Here we look at 14 crystals of space group R-3. For each one, the Debye temperature, elastic constant C12 and elastic constant C44 were computed with SevenNet-l3i5, using SevenNet, and the results are collected in the table.

| crystal | elastic Debye temperature (K) | C12 (GPa) | C44 (GPa) |
|---|---|---|---|
| Al3GaO6 | 783 | 128.3 | 77.2 |
| Y2ScAlO6 | 546 | 131.5 | 51.5 |
| La2ScAlO6 | 508 | 133.8 | 64.1 |
| Na2TaSbO6 | 505 | 78.2 | 59.6 |
| Lu2ScAlO6 | 477 | 132.7 | 59.3 |
| Na2TaNbO6 | 450 | 69.0 | 31.5 |
| Al3GaS6 | 418 | 54.8 | 21.4 |
| Lu3GaO6 | 392 | 107.2 | 63.4 |
| AlGaS3 | 355 | 77.7 | 18.0 |
| Ba6Na2BiSbO12 | 324 | 62.6 | 35.0 |
| La2HfPbO6 | 303 | 100.1 | 37.5 |
| Al3GaSe6 | 257 | 48.9 | 14.1 |
| La2HgSnO6 | 206 | 113.3 | 13.7 |
| CdPtCl6 | 184 | 19.5 | 11.6 |

The highest Debye temperature belongs to Al3GaO6 (783 K), the lowest to CdPtCl6 (184 K). Sort the rows by Debye temperature and the elastic constant C44 mostly climbs along with it, so a higher Debye temperature usually means a higher elastic constant C44. Y2ScAlO6 and Lu3GaO6 run against this tendency. Y2ScAlO6 has the higher Debye temperature of the two (546 K and 392 K), while its elastic constant C44 is lower (51.5 GPa and 63.4 GPa). The 10 crystals that contain oxygen have a mean Debye temperature of 449 K. For the others the mean is 304 K.